## Table of lattice parameter a and density for crystals with the antifluorite structure

The lattice parameter a and density of 9 crystals with the antifluorite structure were obtained from PBE+D3(BJ) calculations run in VASP, and the results are tabulated here. The mean atomic mass in the table was not a result of the calculations but followed from the formula.

| crystal | mean atomic mass (u) | a (Å) | density (g/cm³) |
|---|---|---|---|
| Li2S | 15.3 | 5.5650 | 1.77 |
| Mg2Si | 25.6 | 6.2692 | 2.07 |
| Na2S | 26.0 | 6.4415 | 1.94 |
| Li2Se | 31.0 | 5.8523 | 3.08 |
| Mg2Ge | 40.4 | 6.3196 | 3.20 |
| K2Se | 52.4 | 7.6172 | 2.36 |
| Mg2Sn | 55.8 | 6.7068 | 3.68 |
| Na2Te | 57.9 | 7.1748 | 3.12 |
| In2Pt | 141.6 | 6.4026 | 10.75 |

The lattice parameter a ranged from 5.5650 Å for Li2S to 7.6172 Å for K2Se. The mean atomic mass tended to follow the lattice parameter a. Crystals whose lattice parameter a was larger generally showed a higher mean atomic mass. K2Se and In2Pt went against this. With a lattice parameter a of 7.6172 Å, K2Se exceeded In2Pt, at 6.4026 Å, yet the mean atomic mass of K2Se was 52.4 u and thus lower than the 141.6 u of In2Pt.